Calculated maximum gap near the Fermi level and defect formation energy for lithium vacancies

The table lists maximum gap near the Fermi level and defect formation energy for 9 lithium vacancies, calculated with PBE in VASP.

```
crystal     crystal structure                                                                 defect  max. gap near the Fermi level (eV)  defect formation energy (eV)
NaLiS2                   P3m1                             Li vacancy (site 3 of 4), cell of 47 atoms                                0.99                           2.3
Li3As                   Fm-3m                   Li vacancy (next to 4 As and 4 Li), cell of 63 atoms                                1.16                           0.6
Li3Zn2SbO6               C2/m                             Li vacancy (site 1 of 2), cell of 35 atoms                                2.46                           4.3
NaLiNb2O6                  R3                                           Li vacancy, cell of 39 atoms                                2.99                           4.8
LiIO3                    P6_3                                           Li vacancy, cell of 29 atoms                                3.39                           4.9
CsLiBr2                P4/nmm                                           Li vacancy, cell of 31 atoms                                4.28                           3.8
Li6BrClO2              P4/mmm                            Li vacancy (10-fold site), cell of 29 atoms                                4.59                           3.6
Li4SiO4                   P-1                             Li vacancy (site 1 of 4), cell of 53 atoms                                4.82                           4.6
LiF                    I4/mmm  Li vacancy, +0.5% biaxial strain in the (001) plane, cell of 31 atoms                                8.86                           0.7
```

Between maximum gap near the Fermi level and defect formation energy the table shows no evident link. Defect formation energy averages 4.4 eV over the 5 crystals that contain oxygen and 1.8 eV over the remaining ones.

Each defect is neutral, and its energy is for atoms exchanged with the pure elements.